## Calculated band gaps of crystals that contain aluminium

This table collects G0W0@PBEsol results for the band gaps of 11 crystals that contain aluminium. I performed the calculations with VASP. The structures used here had been relaxed beforehand with PBE+D3(BJ), a different method. The mean atomic mass is taken from the formula of each crystal and does not come from the computations.

| crystal | mean atomic mass (u) | band gap (eV) |
|---|---|---|
| Al2SeS (P-6m2) | 41 | 2.152 |
| AlGaO3 (R3m) | 29 | 3.891 |
| AlBN2 (P-6m2) | 16 | 3.969 |
| AlCl3 (C2/m) | 33 | 7.833 |
| Al4TeSe2S (P3m1) | 53 | 1.329 |
| MgAl2SiO6 (P-3m1) | 20 | 4.046 |
| Al2PBr (R3m) | 41 | 1.065 |
| AlB3PN3 (Pmm2) | 17 | 2.352 |
| Al2SeS (R3m) | 41 | 2.131 |
| AlB3N4 (P-6m2) | 14 | 5.225 |
| Al4Se3S (P3m1) | 47 | 2.014 |

A higher mean atomic mass mostly goes along with a smaller band gap in this set. An exception is found for AlCl3 and AlBN2: the mean atomic mass of AlCl3 is higher (33 u against 16 u), yet its band gap is larger (7.833 eV against 3.969 eV). I find a mean band gap of 1.906 eV for the 4 crystals that contain sulfur, and of 4.054 eV for all others.